The electron affinity, minimum direct gap and ionisation energy of films that contain tellurium

The table collects calculated electron affinity, minimum direct gap and ionisation energy for 8 films that contain tellurium. The method was PBEsol, and the program VASP 6.6.1. The calculations use structures that had previously been relaxed with PBE.

```
crystal	crystal structure	film	electron affinity (eV)	minimum direct gap (eV)	ionisation energy (eV)
KScTeS(11-20)	R3m	8.1 Å	2.9	1.57	4.5
ZnTe(11-20)	wurtzite	4.4 Å	3.0	2.69	5.7
ZnCdHgTe3(010)	Cm	4.6 Å	3.6	1.71	5.3
Ge2TeS(010)	Cm	8.1 Å	4.1	1.08	5.0
CdTe(10-10)	wurtzite	16.2 Å	4.3	1.02	5.3
TlMo3Te3(0001)	P6_3/m	9.2 Å	4.3	0.18	4.5
B2Te5(100)	I4/m	12.0 Å	4.5	0.69	5.1
CdHgTeS(11-20)	R3m	8.9 Å	4.5	0.95	5.5
```

No crystal in the table exceeds ZnTe(11-20) in minimum direct gap, which reaches 2.69 eV there, and none falls below TlMo3Te3(0001), at 0.18 eV. Crystals with a larger minimum direct gap mostly have a smaller electron affinity. Compare CdHgTeS(11-20) with TlMo3Te3(0001). The minimum direct gap of CdHgTeS(11-20) is 0.95 eV, that of TlMo3Te3(0001) 0.18 eV, and yet the electron affinity of CdHgTeS(11-20) (4.5 eV) is larger than that of TlMo3Te3(0001) (4.3 eV).